This entry records maximum atomic spin moment and volume per atom for 13 crystals of four elements. None of the values are measured: each comes from a PBEsol calculation in VASP.

| crystal | structure | max. spin moment of an atom (μB) | volume per atom (Å³) |
|---|---|---|---|
| EuAl9NiPd | P-6m2 | 6.6 | 17.77 |
| ScMn2BiO6 | R3 | 3.9 | 11.35 |
| La2MnFeO6 | R-3 | 3.6 | 11.62 |
| TaMnSe2O2 | Cmmm | 3.5 | 16.20 |
| Mn2Co4PbSb | P4/mmm | 3.4 | 13.28 |
| Ti2FeNi3O8 | C2/m | 2.7 | 10.17 |
| MnFe3Co4P4 | Pm | 2.5 | 10.55 |
| MnCrSbP | P3m1 | 2.4 | 15.63 |
| Ca2MnNiO6 | P4/mmm | 2.2 | 10.17 |
| SrMnCO2 | Pmmm | 1.9 | 11.31 |
| HfRu2Pb3O9 | Cmmm | 1.2 | 12.70 |
| Al3CoNiRh | Immm | 0.4 | 12.14 |
| CsGaRe2O6 | P4/mmm | 0.1 | 13.33 |

Volume per atom hardly separates Mn2Co4PbSb from CsGaRe2O6 (13.28 Å³ and 13.33 Å³), whereas maximum atomic spin moment does so clearly (3.4 μB and 0.1 μB). Volume per atom and maximum atomic spin moment do not appear to be connected in any clear way across these crystals. Mean volume per atom: 10.78 Å³ for the 3 crystals that contain iron, 13.39 Å³ for all the others.